This table gives calculated values of the distance to the site's neighbours and change in volume per atom for 17 point defects in crystals that contain oxygen. The calculations were carried out with SevenNet-0 in SevenNet 0.13.0.

| crystal | crystal structure | defect | mean distance to neighbours (Å) | change in volume (%) |
|---|---|---|---|---|
| LaCuO2 | R-3m | H-doped, cell of 32 atoms | 1.56 | -0.6 |
| Mg4Zn3O7 | C2/m | N-doped, cell of 42 atoms | 2.11 | 0.2 |
| Li2NbOsO6 | R-3 | Te-doped, cell of 40 atoms | 1.95 | 0.2 |
| SrTiO3 | cubic perovskite | Ge-doped, cell of 40 atoms | 1.93 | -0.9 |
| Mg5ZnO6 | C2/m | 20% Cu | 2.15 | 0.5 |
| InO | I4/mmm | 25% Pb | 2.34 | 3.8 |
| Zr3HfO8 | I-42m | Ta-doped, cell of 24 atoms | 1.95 | -0.1 |
| SrCa4O5 | C2/m | S-doped, cell of 30 atoms | 2.67 | 4.3 |
| TiO2 | Pnma | 6.25% Sb | 2.02 | 1.5 |
| Be3CuO4 | Amm2 | N-doped, cell of 32 atoms | 1.72 | 0.4 |
| NbFeO4 | I-4m2 | Sn-doped, cell of 48 atoms | 2.10 | 1.2 |
| Mg3CdO4 | P4/mmm | Fe-doped, −2% biaxial strain in the (001) plane, cell of 32 atoms | 2.28 | 0.2 |
| Al2O3 | C2/m | Ge-doped, cell of 30 atoms | 2.01 | 2.2 |
| Mg3ZnO4 | R-3m | F-doped, cell of 32 atoms | 2.28 | 2.0 |
| Cu4O3 | I4_1/amd | Cl-doped, cell of 28 atoms | 2.12 | 3.8 |
| AlInCu2O4 | C2/m | 12.5% Pd | 1.98 | 0.6 |
| Sc2ZnSnO6 | R3 | Bi-doped, cell of 40 atoms | 2.31 | 1.8 |

Of all the entries, Ge-doped SrTiO3 shows the smallest change in volume per atom and S-doped SrCa4O5 the largest, with values of -0.9 % and 4.3 % respectively. The distance to the site's neighbours and the change in volume per atom tend to rise together: most crystals with a larger distance to the site's neighbours also have a larger change in volume per atom. A case that does not fit is that of Fe-doped Mg3CdO4 and Ge-doped Al2O3. The distance to the site's neighbours is 2.28 Å for Fe-doped Mg3CdO4 and 2.01 Å for Ge-doped Al2O3, and the change in volume per atom is 0.2 % and 2.2 %, so the crystal with the larger distance to the site's neighbours here has the smaller change in volume per atom.